Here are 8 crystals of four elements with their density of states near the Fermi level and maximum atomic spin moment. None of these numbers were measured. They come from LDA+U calculations run in GPAW. Before these calculations, the structures had been relaxed with rev-vdW-DF2.

```
crystal    structure  DOS within 0.2 eV of the Fermi level (states/eV per atom)  max. spin moment of an atom (μB)
LaCoSO2         Pmm2                                                      0.244                               1.9
CoBiSO2         Pmm2                                                      0.310                               2.0
CoRuSb2O6       P4mm                                                      0.497                               2.7
CuGe2SnO5       P3m1                                                      0.198                               0.1
Ni2SBr2O        Pmm2                                                      0.347                               1.3
CdCu2SnO4       P4mm                                                      0.297                               0.0
Cr2TeCl2O       Pmm2                                                      0.341                               3.6
VFeS2F2         Pmm2                                                      0.211                               3.8
```

CoRuSb2O6 has the highest density of states near the Fermi level in the table, at 0.497 states/eV per atom. CuGe2SnO5 has the lowest, at 0.198 states/eV per atom. The maximum atomic spin moment and the density of states near the Fermi level vary here without a clear connection.